I used Quantum ESPRESSO with PBEsol to calculate the density, lattice parameter a and net spin moment per atom of the 11 crystals of space group R3 in this table.

```
crystal     density (g/cm³)  a (Å)  net moment per atom (μB)
ScTiAlBiO6             6.25   5.38                      0.06
TiAl3O6                4.11   4.88                      0.10
MnFeCo6Si8             6.70   6.23                      0.11
AlCo4Ge3               8.45   6.40                      0.12
GaCo4Ge3               9.14   6.43                      0.12
InCo4Ge3               9.26   6.51                      0.13
MgTi2NiO6              4.56   5.02                      0.20
CrAl3O6                4.30   4.83                      0.30
HfTiNi2O6              7.02   5.15                      0.40
AlFe3O6                5.11   4.92                      0.50
Fe3Co3Pd               9.29   6.70                      1.89
```

There is no clear tendency linking net spin moment per atom and density among these entries. Of all entries, Fe3Co3Pd comes out with the largest net spin moment per atom (1.89 μB). The smallest net spin moment per atom is that of ScTiAlBiO6, at 0.06 μB.